Crystals of four elements: elastic constant C12 and Young's modulus

This entry collects 17 crystals of four elements. For each one, the elastic constant C12 and Young's modulus were calculated with PET-OMAD-S, and the runs were done in UPET.

| crystal | C12 (GPa) | Young's modulus (GPa) |
|---|---|---|
| Ti2Nb2CN3 (P4mm) | 236 | 403.2 |
| TaAlAgRu (F-43m) | 187 | 64.1 |
| ScAlInN3 (P3m1) | 136 | 302.3 |
| Hf3VC2N2 (P3m1) | 134 | 273.9 |
| Y6ScGaN8 (R-3m) | 124 | 229.1 |
| AlGa3PN3 (P3m1) | 108 | 179.4 |
| TiMoSiGe (P-6m2) | 106 | 165.4 |
| TaNb2WGe4 (R3m) | 105 | 102.7 |
| Cu2AuPdSn2 (I4mm) | 94 | 81.2 |
| Sr2ScAsO6 (P4/mmm) | 81 | 221.0 |
| Y2Sc2AlN5 (I4/mmm) | 61 | 326.3 |
| PtPbTeSe (R3m) | 50 | 38.8 |
| MgCdSeS (R3m) | 44 | 93.4 |
| MgZn2CdTe4 (P3m1) | 33 | 43.6 |
| SnPbTeS (R3m) | 27 | 58.4 |
| Cs2InAgBr6 (Fm-3m) | 18 | 27.2 |
| SrLi4Se2Br2 (P4/mmm) | 17 | 22.3 |

The Young's modulus spans a range from 22.3 GPa for SrLi4Se2Br2 up to 403.2 GPa for Ti2Nb2CN3, which mark the lowest and highest values in the set. The elastic constant C12 mostly follows the Young's modulus. Crystals whose Young's modulus is higher generally show a higher elastic constant C12. There are exceptions, Y2Sc2AlN5 among them. Its Young's modulus (326.3 GPa) is higher than that of TaAlAgRu (64.1 GPa), while its elastic constant C12 (61 GPa) is lower than that of TaAlAgRu (187 GPa).